# Electron affinity and minimum direct gap in a set of films with (110) faces

The following table gives calculated values for the electron affinity and minimum direct gap of 8 films with (110) faces. All values come from PBEsol calculations performed in ABINIT.

```
crystal	crystal structure	film	electron affinity (eV)	minimum direct gap (eV)
Zn2SeO(110)	–	8 Å, O at the surface	4.962	0.495
CdSe(110)	zinc blende	12.9 Å	4.579	1.103
GaP(110)	zinc blende	9.6 Å	4.461	1.612
Zn5Se3S2(110)	–	10 Å, S at the surface	3.993	1.755
CaS(110)	rock salt	10.0 Å	2.457	1.868
RbH(110)	rock salt	8.4 Å	0.874	2.619
LiSi2N3(110)	Cmc2_1	4.6 Å	2.012	3.481
RbBr(110)	rock salt	4.8 Å	1.587	4.135
```

The minimum direct gap ranges from 0.495 eV for Zn2SeO(110) to 4.135 eV for RbBr(110). A larger minimum direct gap is usually accompanied by a smaller electron affinity in this table. An exception is LiSi2N3(110) compared with RbH(110). Its minimum direct gap is larger: 3.481 eV versus 2.619 eV. Its electron affinity is larger: 2.012 eV versus 0.874 eV. Averaged over the 3 crystals that contain selenium, the minimum direct gap is 1.118 eV. For the remaining crystals the average is 2.743 eV.